Calculations with LDA in the unnamed code gave the minimum direct gaps of 6 crystals of three elements, which the table reports. The geometries had been relaxed with r2SCAN before the present calculations. Unlike the other columns, the mean atomic mass comes directly from the formula.

| crystal | structure | mean atomic mass (u) | minimum direct gap (eV) |
|---|---|---|---|
| Ga5As4P | Imm2 | 67.9 | 0.47 |
| HfSiC2 | P3m1 | 57.6 | 1.19 |
| TiSiC2 | P3m1 | 25.0 | 1.31 |
| Al5As4P | Imm2 | 46.6 | 1.34 |
| MgZnO2 | R3m | 30.4 | 1.46 |
| B6PN5 | Cm | 13.8 | 2.08 |

- Of all entries, B6PN5 has the largest minimum direct gap (2.08 eV) and Ga5As4P the smallest minimum direct gap (0.47 eV).
- As a tendency, the crystals with the higher mean atomic masses have the smaller minimum direct gaps.
- Compared with TiSiC2, Al5As4P has a higher mean atomic mass (46.6 u against 25.0 u) but a minimum direct gap that is larger (1.34 eV against 1.31 eV). This pair runs against the tendency.